Calculated minimum direct gap and ionisation energy of films with (110) faces

The table below lists the minimum direct gap and ionisation energy of 13 films with (110) faces. All values were calculated with PBEsol in VASP 6.6.1.

```
crystal        crystal structure              film  minimum direct gap (eV)  ionisation energy (eV)
YPtSb(110)          half-Heusler             4.6 Å                      0.2                     3.5
LaSO(110)                   Cmce             8.0 Å                      2.1                     3.6
SiGe(110)            zinc blende  21.5 Å, H-capped                      0.7                     4.4
Ge(110)                  diamond   8.0 Å, H-capped                      1.2                     4.4
LaTaN2O(110)                Fmmm            11.2 Å                      1.2                     4.8
CuInS2(110)                I-42d             9.7 Å                      0.7                     5.1
RbInS2(110)                I-42d            10.4 Å                      2.1                     5.1
HgS(110)             zinc blende             8.3 Å                      0.7                     5.6
ZnSe(110)            zinc blende            10.1 Å                      1.8                     5.7
LaTaO4(110)               Cmc2_1            11.4 Å                      4.0                     5.8
Ca2Ge3O8(110)               C2/m            10.3 Å                      3.1                     6.4
BN(110)              zinc blende             6.4 Å                      2.5                     6.6
NaLiCl2(110)              P4/mmm            13.4 Å                      5.3                     6.7
```

In most cases, a higher ionisation energy goes together with a larger minimum direct gap. A comparison of HgS(110) with LaSO(110) runs against this tendency: HgS(110) has a higher ionisation energy (5.6 eV against 3.6 eV), and yet its minimum direct gap, 0.7 eV, is smaller than the 2.1 eV of LaSO(110).